**Films with (001) faces compared by work function and density of states near the Fermi level**

With PBEsol in GPAW, we calculate the work function and density of states near the Fermi level of 9 films with (001) faces and list them below. All structures here are relaxed beforehand with PBE.

| crystal | crystal structure | film | work function (eV) | DOS within 0.2 eV of the Fermi level (states/eV per atom) |
|---|---|---|---|---|
| Cu3AuPt(001) | – | 13 Å, Au at the surface | 5.13 | 0.436 |
| Cu2Ru(001) | I4/mmm | 11.6 Å | 4.83 | 0.956 |
| Te(001) | Pm-3m | 16.0 Å | 4.65 | 0.620 |
| TiSi2(001) | – | 7 Å, Si at the surface | 4.49 | 0.457 |
| ScSb(001) | – | 12 Å, Sc at the surface | 4.39 | 0.183 |
| ZrSi2(001) | – | 9 Å, Zr at the surface | 4.36 | 0.380 |
| TaSi2(001) | I4/mmm | 8.2 Å | 4.20 | 0.383 |
| Ta2NbC3(001) | I4/mmm | 20.2 Å | 3.90 | 0.310 |
| HfN(001) | rock salt | 20.4 Å | 2.36 | 0.322 |

On the whole, the crystals with the higher density of states near the Fermi level also have the larger work function. Compare Te(001) and Cu3AuPt(001). The density of states near the Fermi level of Te(001) is higher, 0.620 states/eV per atom against 0.436 states/eV per atom, but its work function is smaller: 4.65 eV against 5.13 eV. The work function is largest for Cu3AuPt(001) and smallest for HfN(001): 5.13 eV against 2.36 eV.